**Density of states near the Fermi level and Fermi velocity for crystals of space group Cmmm that contain tantalum**

This page collects calculated density of states near the Fermi level and Fermi velocity for 9 crystals of space group Cmmm that contain tantalum. The calculations used PBEsol as implemented in Quantum ESPRESSO. Before these calculations, all structures had been relaxed with PBE. Only the mean atomic mass is not a calculated value. It is derived from the formula.

```
crystal  DOS within 0.2 eV of the Fermi level (states/eV per atom)  mean Fermi velocity (×10⁵ m/s)  mean atomic mass (u)
TiTa3                                                         1.67                           3.326                147.68
TiTa                                                          1.82                           3.474                114.41
Ta3V                                                          1.47                           3.745                148.45
TaV                                                           1.71                           3.963                115.95
Ta3Nb                                                         1.44                           4.464                158.94
Ta3W                                                          1.08                           4.838                181.67
TaW                                                           0.76                           6.339                182.39
TaMo                                                          0.73                           6.459                138.45
TaSi                                                          0.42                           8.029                104.52
```

The density of states near the Fermi level mostly runs against the Fermi velocity. A crystal whose Fermi velocity is higher usually has a lower density of states near the Fermi level. TiTa goes against this tendency. Its Fermi velocity is higher than that of TiTa3 (3.474 ×10⁵ m/s against 3.326 ×10⁵ m/s), yet its density of states near the Fermi level is higher (1.82 states/eV per atom against 1.67 states/eV per atom). TaSi has the highest Fermi velocity, at 8.029 ×10⁵ m/s. TiTa3 has the lowest, at 3.326 ×10⁵ m/s.